**Computed density, Debye temperature, band gap and longitudinal speed of sound for crystals that contain barium**

For 14 crystals that contain barium, the density, Debye temperature, band gap and longitudinal speed of sound were calculated with LDA using VASP 6.6.1. The results are tabulated below.

| crystal | structure | density (g/cm³) | elastic Debye temperature (K) | band gap (eV) | longitudinal speed of sound (km/s) |
|---|---|---|---|---|---|
| BaClF | P4/nmm | 4.84 | 255.8 | 5.1 | 4.20 |
| Ba4Se3S5 | P1 | 4.56 | 183.5 | 0.9 | 3.62 |
| Ba2ZrSnO6 | Fm-3m | 6.86 | 527.0 | 4.3 | 6.70 |
| BaSrO2 | P-6m2 | 6.05 | 335.4 | 2.6 | 4.94 |
| BaZrO3 | cubic perovskite | 6.37 | 549.0 | 3.1 | 7.01 |
| BaCaCl2F2 | P4mm | 4.23 | 314.1 | 4.8 | 4.82 |
| Ba6Na2BiSbO12 | R-3 | 6.42 | 345.4 | 2.2 | 4.89 |
| Ba3ZrHf2O9 | P4/mmm | 7.90 | 512.2 | 3.3 | 6.47 |
| BaCaSn2O6 | P4/mmm | 6.42 | 528.8 | 1.6 | 6.73 |
| BaCaPt3O8 | R3m | 8.16 | 299.4 | 0.4 | 4.68 |
| Ba4Zr3HfO12 | Im-3m | 6.92 | 534.5 | 3.2 | 6.79 |
| BaTaO3 | cubic perovskite | 9.18 | 476.5 | 0.0 | 6.20 |
| BaScO2F | P4/mmm | 5.63 | 532.9 | 3.1 | 6.71 |
| BaLi5 | P6/mmm | 1.79 | 171.8 | 0.0 | 3.26 |

In most cases, a crystal with a higher longitudinal speed of sound also showed a higher Debye temperature. BaSrO2 and Ba6Na2BiSbO12 were one exception. Although BaSrO2 had the higher longitudinal speed of sound (4.94 km/s, against 4.89 km/s for Ba6Na2BiSbO12), its Debye temperature of 335.4 K was lower than the 345.4 K of Ba6Na2BiSbO12. The longitudinal speed of sound ranged from 3.26 km/s for BaLi5 up to 7.01 km/s for BaZrO3. The mean longitudinal speed of sound was 6.11 km/s among the 10 crystals that contain oxygen and 3.98 km/s among the rest.

LDA usually underestimates band gaps compared with measurement.